Calculated band gap and ionisation energy for 9 single layers. Method rSCAN, program GPAW. Geometry from a prior relaxation with PBE.

| crystal | band gap (eV) | ionisation energy (eV) |
|---|---|---|
| CaCdCl4 | 4.6 | 8.5 |
| ZnCdCl4 | 4.6 | 8.3 |
| Ga6Te2SeS3 | 2.1 | 6.0 |
| Bi2Se3 | 1.4 | 5.9 |
| Ga3TeSe2 | 2.0 | 5.9 |
| Sb2Se3 | 1.0 | 5.4 |
| As2Se3 | 0.9 | 5.4 |
| Sb2Te3 | 0.9 | 5.2 |
| HfTeSe | 0.2 | 5.0 |

Crystals that contain selenium: 6, mean band gap 1.3 eV. All others: mean 3.4 eV. Crystals with a higher ionisation energy mostly have a larger band gap as well.